What follows is a set of 10 crystals that contain rhodium, with the density, elastic constant C11 and Young's modulus of each worked out by calculation with r2SCAN in the unnamed code.

```
crystal    structure  density (g/cm³)  C11 (GPa)  Young's modulus (GPa)
MnCoRhGe       F-43m              9.4      265.3                    213
Al3NiPtRh       P4mm              9.2      255.1                    188
Ti3Co4Rh        R-3m              8.0      333.7                    169
Ta2Al5Rh      P4/mmm              8.0      236.6                    211
ScRh       CsCl type              7.4      230.0                    155
Al2FeRh      Heusler              7.1      360.4                    319
Al2CuRh      Heusler              7.0      205.1                    162
Al4Ni3Rh      P4/mmm              6.6      226.2                    203
Al5RhMo2      P4/mmm              6.0      230.4                    188
LiSc2Rh      Heusler              4.7      145.9                     75
```

For elastic constant C11, Al2FeRh sits at the upper end of the table with 360.4 GPa and LiSc2Rh at the lower end with 145.9 GPa. A higher elastic constant C11 tends to go with a higher Young's modulus in this table. The trend is not without exceptions. The elastic constant C11 of Ti3Co4Rh is higher than that of Ta2Al5Rh, 333.7 GPa compared with 236.6 GPa, but the Young's modulus of Ti3Co4Rh is lower: 169 GPa against 211 GPa.